A table of density, Fermi velocity and mean nearest-neighbour distance for crystals of two elements

Here we have calculated the density, Fermi velocity and mean nearest-neighbour distance for 8 crystals of two elements, using r2SCAN+rVV10 as the method and VASP 6.6.1 as the program, and collected the results in a table. The mean atomic mass in the table is not a result of the calculations. It follows directly from the chemical formula.

| crystal | density (g/cm³) | mean atomic mass (u) | mean Fermi velocity (×10⁵ m/s) | mean nearest-neighbour distance (Å) |
|---|---|---|---|---|
| AgW2 (Fmmm) | 16.41 | 159 | 5.45 | 2.6965 |
| WMo (P4/mmm) | 14.41 | 140 | 6.87 | 2.6461 |
| AgMo3 (Cu3Au type) | 10.50 | 99 | 6.82 | 2.8071 |
| PtAs2 (P-3m1) | 10.43 | 115 | 10.74 | 2.5280 |
| ZnCu (CsCl type) | 8.67 | 64 | 13.46 | 2.5218 |
| AgB (P6_3/mmc) | 7.73 | 59 | 6.31 | 2.0359 |
| LaIn (CsCl type) | 6.89 | 127 | 4.16 | 3.4113 |
| NbS2 (R-3m) | 4.36 | 52 | 4.50 | 2.4751 |

There is a clear trend between the mean nearest-neighbour distance and the mean atomic mass. On the whole, the crystals with a larger mean nearest-neighbour distance also show a higher mean atomic mass. We should not expect the rule to hold for every pair. For AgMo3 and WMo, the mean nearest-neighbour distance values are 2.8071 Å and 2.6461 Å, so AgMo3 has the larger one, but the mean atomic mass values are 99 u and 140 u, and the mean atomic mass of AgMo3 is lower.